Minimum direct gaps of crystals of four elements

The minimum direct gaps given below for 7 crystals of four elements were obtained from AM05 calculations performed with VASP. The atomic positions and cell parameters used were those obtained from a previous PBE relaxation. The mean atomic mass requires no calculation, being determined by the composition of each crystal.

| crystal | structure | mean atomic mass (u) | minimum direct gap (eV) |
|---|---|---|---|
| LaYAl2O6 | R32 | 38 | 4.6 |
| LiTa2HO6 | R3 | 47 | 3.6 |
| LaSc2GaO6 | R3 | 39 | 4.3 |
| CsTlBrF2 | Imm2 | 91 | 2.5 |
| K2Hg3Ge2S8 | C2 | 72 | 2.0 |
| LaYAl2O6 | Imm2 | 38 | 4.1 |
| BaZrAl2O6 | R32 | 38 | 3.1 |

There is a general tendency for the mean atomic mass to decrease as the minimum direct gap increases. The trend does not hold for LaSc2GaO6 and BaZrAl2O6. The minimum direct gap is larger for LaSc2GaO6 (4.3 eV) than for BaZrAl2O6 (3.1 eV), but the mean atomic mass of LaSc2GaO6, 39 u, is higher than the 38 u of BaZrAl2O6. Of the crystals listed, 3 contain lanthanum. Their minimum direct gap averages 4.3 eV, whereas the remaining crystals average 2.8 eV. The minimum direct gap ranges from 2.0 eV for K2Hg3Ge2S8 to 4.6 eV for LaYAl2O6 (R32).